Using VASP with PBE, the density, formation energy and mean nearest-neighbour distance of 10 crystals of space group Cm that contain nitrogen were calculated, and they are listed in the following table.

| crystal | density (g/cm³) | formation energy (eV/atom) | mean nearest-neighbour distance (Å) |
|---|---|---|---|
| Sc2AlBN4 | 3.34 | -1.1399 | 1.77 |
| B2SbN3 | 3.38 | -0.3703 | 1.56 |
| YSc4AlN6 | 4.50 | -1.6600 | 2.19 |
| Ga6As4PN | 5.03 | -0.2409 | 2.29 |
| In4As2PN | 5.45 | -0.0348 | 2.42 |
| AlIn2AsN2 | 5.70 | -0.1698 | 2.15 |
| GaIn3N4 | 6.53 | -0.0052 | 2.07 |
| ZrTi2Nb2N5 | 6.92 | -1.4408 | 2.13 |
| ZrHfN2 | 10.39 | -1.7641 | 2.26 |
| WMoN2 | 12.49 | -0.3212 | 2.16 |

For these crystals, knowing the formation energy says little about the mean nearest-neighbour distance. The 3 crystals that contain indium have a mean formation energy of -0.0699 eV/atom, while the others have one of -0.9910 eV/atom. The highest formation energy belongs to GaIn3N4, at -0.0052 eV/atom, while ZrHfN2 has the lowest, at -1.7641 eV/atom.